Calculated density and volume per atom of crystals that contain indium

Listed below are 15 crystals that contain indium together with their density and volume per atom, as calculated with PET-OMAD-S in UPET. Unlike the other columns, the mean atomic mass is not calculated but read off from the formula.

| crystal | density (g/cm³) | volume per atom (Å³) | mean atomic mass (u) |
|---|---|---|---|
| Al3In3AsP5 (P1) | 3.9 | 23.16 | 55 |
| In2S3 (Cc) | 4.2 | 25.48 | 65 |
| ScAl2InN4 (Pm) | 4.5 | 12.42 | 34 |
| YSc4Al4InN10 (P-1) | 5.0 | 10.52 | 32 |
| Al4Ga5InSb10 (Pm) | 5.1 | 29.36 | 89 |
| ScAlGaInN4 (Pm) | 5.1 | 12.71 | 39 |
| AlGa3In2As6 (Cm) | 5.2 | 24.47 | 76 |
| ScAl2In3N6 (P3m1) | 5.4 | 13.57 | 44 |
| BaAl2In2 (Imm2) | 5.4 | 25.89 | 84 |
| In2CdSnAs3P (Cm) | 5.4 | 27.37 | 90 |
| ScAl2InN4 (P2/m) | 5.6 | 10.05 | 34 |
| AlIn3B2N6 (P31m) | 5.9 | 11.15 | 40 |
| In2Ag3BiO6 (C2/m) | 7.6 | 15.69 | 72 |
| YGa2In3N6 (Amm2) | 7.6 | 11.98 | 55 |
| InAuGe (half-Heusler) | 9.7 | 21.82 | 128 |

On the whole, the volume per atom is larger in crystals whose mean atomic mass is higher, although not in every case. One exception is InAuGe: its mean atomic mass of 128 u is higher than that of In2S3 (65 u), but its volume per atom, 21.82 Å³, is smaller than the 25.48 Å³ of In2S3. The volume per atom is largest for Al4Ga5InSb10 (29.36 Å³) and smallest for ScAl2InN4 (P2/m) (10.05 Å³).